The table summarizes LDA (VWN) results from FLEUR MaX-R8.1 for the densities of states near the Fermi level of 14 crystals that contain gold. The geometries were taken from an earlier relaxation carried out with PBE. The mean atomic mass is not a calculated result but follows directly from the chemical formula.

\begin{tabular}{lrr}
\hline
crystal & mean atomic mass (u) & DOS within 0.2 eV of the Fermi level (states/eV per atom) \\
\hline
Sr2NbAuO6 (Fm-3m) & 56 & 0.27 \\
InCuAu (Cmcm) & 125 & 0.28 \\
Cu3Au7 (C2) & 157 & 0.32 \\
InAu2PdSn (P3m1) & 147 & 0.33 \\
LiMgAuPd (F-43m) & 84 & 0.33 \\
Au2PdSn (F-43m) & 155 & 0.34 \\
BaAu4Bi2 (R-3m) & 192 & 0.35 \\
Au5Pt (C2/m) & 197 & 0.35 \\
InAuSn (C2/m) & 144 & 0.39 \\
YInAu2 (Heusler) & 149 & 0.43 \\
NiAu2Sn (F-43m) & 143 & 0.55 \\
MnCo2Au (Pmm2) & 92 & 0.93 \\
MnNi2Au (Pmm2) & 92 & 0.99 \\
MnFe2Au (Pmm2) & 91 & 1.05 \\
\hline
\end{tabular}

The density of states near the Fermi level spans from 0.27 states/eV per atom for Sr2NbAuO6 up to 1.05 states/eV per atom for MnFe2Au. We find no consistent pattern linking the mean atomic mass to the density of states near the Fermi level in this table.